### Crystals that contain lead and their calculated minimum optical phonon frequency, maximum zone-centre phonon frequency without LO shift, band gap and formation energy

We list below the minimum optical phonon frequency, maximum zone-centre phonon frequency without LO shift, band gap and formation energy of 10 crystals that contain lead. None of these numbers is measured: all come from HSE06 calculations run in the unnamed code.

| crystal | min. optical phonon at Γ (cm⁻¹) | max. phonon at Γ, no LO shift (cm⁻¹) | band gap (eV) | formation energy (eV/atom) |
|---|---|---|---|---|
| SiGePb6O2 (P4/mmm) | −86 | 360.96 | 0.0 | −0.0020 |
| AuPb (NiAs type) | 57 | 142.36 | 0.0 | −0.0761 |
| BaSrPb2O6 (Imm2) | −51 | 650.77 | 0.9 | −1.6829 |
| FeCo2Pb (Heusler) | 124 | 188.71 | 0.0 | 0.1027 |
| SrPb3O4 (I4mm) | 56 | 501.57 | 2.8 | −1.4071 |
| GePb3O4 (I4mm) | −82 | 528.12 | 2.1 | −1.0390 |
| SiSnPb2P4 (I-4) | 34 | 476.46 | 0.4 | 0.0645 |
| V6SnPb (Pm-3) | 78 | 264.81 | 0.0 | −0.0045 |
| SiPbAs2 (I-42d) | 32 | 410.24 | 0.3 | 0.0096 |
| TiZn2PbO6 (R3) | 102 | 707.60 | 3.4 | −1.7493 |

If we take the 5 crystals that contain oxygen, their band gap averages 1.8 eV. For the rest of the table the average is 0.1 eV. On the whole, the band gap is larger where the maximum zone-centre phonon frequency without LO shift is higher, although this is a tendency and not a strict rule. BaSrPb2O6 and SrPb3O4 go against the tendency. Although the maximum zone-centre phonon frequency without LO shift of BaSrPb2O6 is higher (650.77 cm⁻¹ versus 501.57 cm⁻¹), its band gap is smaller than that of SrPb3O4 (0.9 eV versus 2.8 eV). When you read the phonon frequencies below, look first for negative numbers. By convention these denote imaginary frequencies, which show that the structure in this form is not stable.